### Formation energy, density and mean nearest-neighbour distance in a set of crystals of space group P6/mmm that contain aluminium

I calculated the formation energy, density and mean nearest-neighbour distance of 16 crystals of space group P6/mmm that contain aluminium with PBEsol in GPAW 26.7.0 and list the results in the table below. I stress that calculations of this kind cannot tell whether every crystal here can be synthesised. Some are known only on paper.

```
crystal	formation energy (eV/atom)	density (g/cm³)	mean nearest-neighbour distance (Å)
La2Al3Ga3Pt4	-0.9126	10.2	2.699
La2Al3Ga3Pd4	-0.8253	7.6	2.707
YAl2Ru3	-0.3285	7.4	2.610
Sc2Ta2Al3	-0.3294	7.1	2.703
LaAl3Pd2	-0.8399	6.6	2.724
Sc2Hf2Al3	-0.3585	6.5	2.806
YAl3Ag2	-0.3314	5.7	2.703
YAl3Ni2	-0.6710	5.1	2.559
YMn2Al3	-0.2566	4.6	2.631
BaLaAl2Si2	-0.4038	4.3	2.802
BaLaAl4	-0.3100	4.1	2.962
BaAl9Ni2	-0.3766	3.9	2.526
BaAl9Fe2	-0.3262	3.8	2.522
AlB2	-0.0653	3.2	1.949
KAl9Co2	-0.3041	3.2	2.509
SrAl2	-0.1993	3.0	2.912
```

Of all entries, La2Al3Ga3Pt4 has the highest density (10.2 g/cm³) and SrAl2 the lowest (3.0 g/cm³). I observe a tendency for the formation energy to decrease as the density increases, with some exceptions.

An exception is found for YAl2Ru3 and YAl3Ni2: the density of YAl2Ru3 is higher (7.4 g/cm³ against 5.1 g/cm³), yet its formation energy is higher (-0.3285 eV/atom against -0.6710 eV/atom). The 4 crystals that contain barium have a mean density of 4.0 g/cm³, against 5.8 g/cm³ for the rest. Although the density of LaAl3Pd2 (6.6 g/cm³) is close to that of Sc2Hf2Al3 (6.5 g/cm³), their formation energies differ markedly, at -0.8399 eV/atom and -0.3585 eV/atom.